Table of shear modulus, maximum zone-centre phonon frequency without LO shift, bulk modulus and volume per atom for crystals of space group Pmmm

The following table covers 16 crystals of space group Pmmm. Their shear modulus, maximum zone-centre phonon frequency without LO shift, bulk modulus and volume per atom are not measured values but results of EAM calculations that I carried out with LAMMPS 22 Jul 2025.

| crystal | shear modulus (GPa) | max. phonon at Γ, no LO shift (cm⁻¹) | bulk modulus (GPa) | volume per atom (Å³) |
|---|---|---|---|---|
| Fe11NiPt4 | 33.8 | 268 | 161 | 11.88 |
| Fe2CoAg | 39.9 | 248 | 125 | 13.22 |
| Fe2CoCu | 40.5 | 284 | 132 | 11.71 |
| Fe2CoAu | 41.2 | 244 | 147 | 12.80 |
| Fe2CoPd | 43.4 | 269 | 155 | 12.46 |
| Fe2CoNi2Pt3 | 46.2 | 265 | 193 | 12.22 |
| Fe2Co3Ag3 | 49.0 | 243 | 140 | 13.83 |
| FePd3 | 55.5 | 231 | 195 | 14.00 |
| FeNi2Pt | 56.7 | 295 | 188 | 11.53 |
| Ni3Pd | 56.9 | 283 | 151 | 12.04 |
| Fe3Ni4Pt | 57.2 | 304 | 164 | 11.32 |
| Fe2PdPt | 57.7 | 244 | 187 | 13.00 |
| CoNi4PdPt2 | 58.3 | 273 | 201 | 12.17 |
| FeCoPdPt | 59.8 | 254 | 209 | 12.96 |
| NiPdPt2 | 62.5 | 218 | 248 | 13.82 |
| Fe3Co2Ni7 | 65.7 | 311 | 160 | 11.13 |

Crystals with a larger volume per atom mostly have a lower maximum zone-centre phonon frequency without LO shift. Compared with Fe11NiPt4, CoNi4PdPt2 has a larger volume per atom, 12.17 Å³ against 11.88 Å³. Its maximum zone-centre phonon frequency without LO shift, however, is higher: 273 cm⁻¹ for CoNi4PdPt2 and 268 cm⁻¹ for Fe11NiPt4. Calculations of this kind do not show whether all of these crystals can be made, and some of them exist only on paper.